**Crystals that contain oxygen: computed density of states near the Fermi level and net spin moment per atom**

The table below lists the density of states near the Fermi level and net spin moment per atom of 10 crystals that contain oxygen, calculated with LDA in VASP. Prior to these calculations, the geometries were relaxed using another method, PBEsol. No calculation is needed for the mean atomic mass, which is fixed by the formula of each crystal. Calculations of this type do not establish that the crystals can be made, and a number of them exist only on paper.

```
crystal	structure	mean atomic mass (u)	DOS within 0.2 eV of the Fermi level (states/eV per atom)	net moment per atom (μB)
MnO2	rutile	29.0	0.4	0.00
VPbO3	cubic perovskite	61.2	0.4	0.07
ScRuBi2O6	R3	66.0	0.5	0.10
TiVO4	I-4m2	27.1	0.5	0.14
LaRu2BiO6	R32	64.6	0.7	0.16
CuSnO3	R32	46.1	0.5	0.20
SrRuO3	P4/mbm	47.3	0.7	0.29
La2CrO4	I4/mmm	56.3	0.3	0.33
Ba2FePbO6	Fm-3m	63.4	0.2	0.34
ZnCoO2	R-3m	39.1	0.7	0.75
```

The smallest net spin moment per atom is obtained for MnO2 (0.00 μB) and the largest net spin moment per atom for ZnCoO2 (0.75 μB). No consistent tendency linking density of states near the Fermi level to net spin moment per atom can be made out from these data.